Calculated values of electron affinity and ionisation energy for 15 films that contain gallium follow. Method: HSE06. Program: VASP. Geometries come from an earlier relaxation with PBEsol.

```
crystal            crystal structure                     film  electron affinity (eV)  ionisation energy (eV)
KGaF4(100)                     I-4m2                   14.9 Å                   3.202                    10.2
Al3GaO6(0001)                      –   9 Å, Ga at the surface                   1.938                     7.5
Al5Ga2N7(110)                      –  11 Å, Ga at the surface                   3.102                     6.8
Al2GaP3(11-20)                  P3m1                    9.7 Å                   4.435                     6.1
GaAlAs2(11-20)                  P3m1                    6.0 Å                   4.332                     5.8
GaP(110)                           –    8 Å, P at the surface                   3.922                     5.8
GaTlAsP(11-20)                   R3m                    4.1 Å                   3.670                     5.5
Al2GaSbAs2(11-20)               P3m1                    6.2 Å                   4.788                     5.5
Ga2Cu2Te3Se(110)                   –   8 Å, Se at the surface                   3.721                     5.5
GaAs(110)                zinc blende                   22.0 Å                   3.805                     5.3
Ga2SbP(110)                        –    9 Å, P at the surface                   4.148                     5.2
Al2GaSb3(010)                   Imm2                   13.0 Å                   3.906                     5.1
Ga2InCuO4(11-20)               P-6m2                    4.5 Å                   4.037                     5.0
Ga3Sb2As(100)                  I-4m2                   10.6 Å                   3.787                     4.9
Sc2Ga3N5(110)                      –   8 Å, Sc at the surface                   1.905                     3.4
```

Sc2Ga3N5(110) sits at the bottom in ionisation energy with 3.4 eV. KGaF4(100) sits at the top with 10.2 eV. Across these crystals, the electron affinity does not follow the ionisation energy in any clear way.